**Table of Fermi velocity and density of states near the Fermi level for crystals of two elements**

We calculated the Fermi velocity and density of states near the Fermi level of 7 crystals of two elements with BLYP as implemented in VASP 6.6.1, and the values are collected in the table. Before the properties were calculated, each structure had been relaxed at the PBEsol level. The values of mean atomic mass were taken from the formulas and were not part of the computed results.

```
crystal,structure,mean Fermi velocity (×10⁵ m/s),DOS within 0.2 eV of the Fermi level (states/eV per atom),mean atomic mass (u)
Ge3C,P3m1,4.450,0.2,57
CrTe,NiAs type,3.374,0.7,90
AlMo3,R-3m,4.340,0.8,79
PtIr,WC type,3.386,1.7,194
PdS,NiAs type,3.489,0.5,69
CuO,P4_2/mmc,2.988,0.5,40
AgIr,WC type,3.327,1.1,150
```

Of the crystals in the table, PtIr had the highest density of states near the Fermi level (1.7 states/eV per atom) and Ge3C the lowest density of states near the Fermi level (0.2 states/eV per atom). Crystals with a higher mean atomic mass generally had a higher density of states near the Fermi level, although the trend was not strict. An exception was Ge3C, whose mean atomic mass of 57 u exceeded the 40 u of CuO, while its density of states near the Fermi level of 0.2 states/eV per atom was lower than the 0.5 states/eV per atom of CuO.